Calculated band gap, effective hole mass and effective electron mass of crystals that contain tellurium

We start with 12 crystals that contain tellurium. Their band gap, effective hole mass and effective electron mass were calculated with LDA in SIESTA, and the table shows the results. Keep in mind that a different method, PBEsol, was used to relax the crystal structures before these calculations were done.

| crystal | band gap (eV) | hole mass (mₑ) | electron mass (mₑ) |
|---|---|---|---|
| AlInTeC (R3m) | 0.672 | 0.209 | 0.1 |
| Mg2Cd4Te3S3 (P3m1) | 0.302 | 0.258 | 0.1 |
| MgZn3Te4 (P6_3mc) | 1.460 | 0.264 | 0.1 |
| Zn8TeSe7 (R3m) | 0.429 | 0.273 | 0.1 |
| ZnAl2Te4 (I-4) | 1.648 | 0.280 | 0.3 |
| LiInTe (Pnma) | 0.553 | 0.327 | 0.2 |
| NaLiTe (Pnma) | 2.249 | 0.442 | 0.2 |
| Li2Te (antifluorite) | 2.764 | 0.457 | 0.4 |
| Li8Te3S (Pm-3m) | 2.436 | 0.488 | 0.3 |
| Zn3PbTe4 (P6_3mc) | 0.326 | 0.541 | 0.2 |
| Li8TeS3 (Pm-3m) | 2.327 | 0.607 | 0.4 |
| Sn4TeSe4S3 (P3m1) | 0.443 | 0.607 | 0.4 |

If you sort the table by effective electron mass, you will find that a larger effective electron mass generally means a larger effective hole mass. Look at ZnAl2Te4 and Zn3PbTe4 to see that the rule is not strict: ZnAl2Te4 has a larger effective electron mass (0.3 mₑ against 0.2 mₑ), but a smaller effective hole mass (0.280 mₑ against 0.541 mₑ). The mean effective hole mass is 0.490 mₑ for the 4 crystals that contain sulfur and 0.349 mₑ for all other crystals in the table.